**Computed Fermi velocity and density of states near the Fermi level across crystals that contain iron**

Calculated Fermi velocity and density of states near the Fermi level for 6 crystals that contain iron (PBEsol, PySCF 2.15.1). The column of mean atomic mass was worked out from the formulae, not calculated.

```
crystal,mean Fermi velocity (×10⁵ m/s),mean atomic mass (u),DOS within 0.2 eV of the Fermi level (states/eV per atom)
FeCoNi2 (Heusler),2.051,58,1.71
FeNi (WC type),3.581,57,0.81
MnFe3 (P-6m2),3.231,56,1.17
MnFe3 (P4/mmm),2.687,56,0.95
TmInFe2 (Heusler),1.282,99,2.37
GaFe3 (Fm-3m),2.628,59,0.87
```

- The highest density of states near the Fermi level in the table is that of TmInFe2 (2.37 states/eV per atom), the lowest that of FeNi (0.81 states/eV per atom).
- Most crystals with a higher density of states near the Fermi level have a lower Fermi velocity, but the trend is not strict.
- Compare MnFe3 (P-6m2) with GaFe3: MnFe3 (P-6m2) has the higher density of states near the Fermi level (1.17 states/eV per atom against 0.87 states/eV per atom) but the higher Fermi velocity (3.231 ×10⁵ m/s against 2.628 ×10⁵ m/s).